Titanium-doped crystals that contain oxygen: calculated change in volume per atom and substitution energy

This table gives the change in volume per atom and substitution energy of 10 titanium-doped crystals that contain oxygen. Every value was computed with PET-OMat-S using UPET.

| crystal | crystal structure | defect | change in volume (%) | substitution energy (eV) |
|---|---|---|---|---|
| YCuO2 | R-3m | Ti-doped, cell of 28 atoms | -4.223 | 2.03 |
| La2SeO2 | P-3m1 | Ti-doped, cell of 30 atoms | -2.117 | 3.19 |
| LaGaO3 | Imma | Ti-doped, cell of 30 atoms | -1.457 | 2.98 |
| AlGa2InO6 | R3 | Ti-doped, cell of 40 atoms | -1.168 | -3.25 |
| HfO2 | Pca2_1 | Ti-doped, cell of 24 atoms | -0.873 | 1.96 |
| Sc2O3 | C2/m | Ti-doped, cell of 45 atoms | -0.805 | 1.38 |
| YSc3O6 | R3 | Ti-doped, cell of 40 atoms | -0.516 | 1.26 |
| ScAlMgO4 | R3m | Ti-doped, +0.5% biaxial strain in the (0001) plane, cell of 28 atoms | 1.312 | 0.71 |
| AlGaO3 | Cm | Ti-doped, cell of 30 atoms | 1.467 | 0.39 |
| Zn2Al3InO8 | Cm | Ti-doped, cell of 28 atoms | 2.276 | 0.93 |

Values of change in volume per atom range from -4.223 % for Ti-doped YCuO2 up to 2.276 % for Ti-doped Zn2Al3InO8. Across the table, substitution energy mostly falls as change in volume per atom increases, so a larger change in volume per atom tends to mean a lower substitution energy. For Ti-doped YSc3O6 (change in volume per atom -0.516 %, substitution energy 1.26 eV) and Ti-doped AlGa2InO6 (change in volume per atom -1.168 %, substitution energy -3.25 eV), the tendency fails: the larger change in volume per atom belongs to Ti-doped YSc3O6, yet its substitution energy is higher. Energies refer to neutral defects and to atoms exchanged with the pure elements.